# Crystals that contain arsenic: volume per atom, formation energy and Debye temperature

Values of volume per atom, formation energy and Debye temperature for 11 crystals that contain arsenic. They were calculated in UPET with PET-MAD-S 1.6.

| crystal | structure | volume per atom (Å³) | formation energy (eV/atom) | elastic Debye temperature (K) |
|---|---|---|---|---|
| Ca2As | I4/mmm | 27.061 | -1.117 | 353.9 |
| Cd2BiAsS6 | P-31c | 25.155 | -0.336 | 212.6 |
| Ga3In2As5 | C2 | 24.948 | -0.408 | 284.0 |
| CuAg2AsSe4 | Aem2 | 24.317 | -0.087 | 156.8 |
| LiSn2As2 | R-3m | 23.542 | -0.275 | 213.1 |
| Al6SbAs3P2 | P31m | 23.100 | -0.567 | 396.8 |
| Na2AgAs | Cmcm | 22.710 | -0.475 | 236.3 |
| Al4AsP3 | Pmm2 | 21.094 | -0.702 | 490.7 |
| Ca2Li2AsP | Pmm2 | 20.586 | -1.065 | 406.6 |
| WAs2 | Cmc2_1 | 17.201 | -0.029 | 398.6 |
| TaNbAsP | Pm | 16.647 | -0.891 | 420.2 |

Debye temperature ranges from 156.8 K for CuAg2AsSe4 to 490.7 K for Al4AsP3. There is a tendency here. Crystals with a larger volume per atom usually have a lower Debye temperature.

Compare Ca2As with CuAg2AsSe4. Ca2As has the larger volume per atom (27.061 Å³ against 24.317 Å³), but its Debye temperature is higher (353.9 K against 156.8 K). Similar volume per atom does not mean similar Debye temperature here. Al6SbAs3P2 and Na2AgAs have 23.100 Å³ and 22.710 Å³, but 396.8 K and 236.3 K.